Computed lattice parameter a, density and Young's modulus for crystals of space group P2_1/c

This table covers 8 crystals of space group P2_1/c. For each crystal it gives the lattice parameter a, density and Young's modulus. The values come from calculations with r2SCAN in the unnamed code.

| crystal | a (Å) | density (g/cm³) | Young's modulus (GPa) |
|---|---|---|---|
| RbSeCF3 | 5.856 | 3.0 | 10.06 |
| HgP4 | 5.507 | 5.0 | 56.50 |
| CdP4 | 5.288 | 3.8 | 83.19 |
| HfSe2 | 6.391 | 8.0 | 95.80 |
| ZnP4 | 5.026 | 3.4 | 101.54 |
| La2YScO6 | 5.776 | 5.9 | 189.19 |
| NiPtAs4 | 5.884 | 9.0 | 215.66 |
| HfO2 | 5.114 | 10.1 | 266.00 |

No crystal in the table has a Young's modulus above that of HfO2, which is 266.00 GPa. No crystal has one below that of RbSeCF3, which is 10.06 GPa. The Young's modulus and the density tend to rise together. There may be exceptions.

An exception is ZnP4. Its Young's modulus of 101.54 GPa is higher than the 56.50 GPa of HgP4. Its density of 3.4 g/cm³ is lower than the 5.0 g/cm³ of HgP4. Averaged over the 3 crystals that contain phosphorus, the Young's modulus is 80.41 GPa. Averaged over the others, it is 155.34 GPa.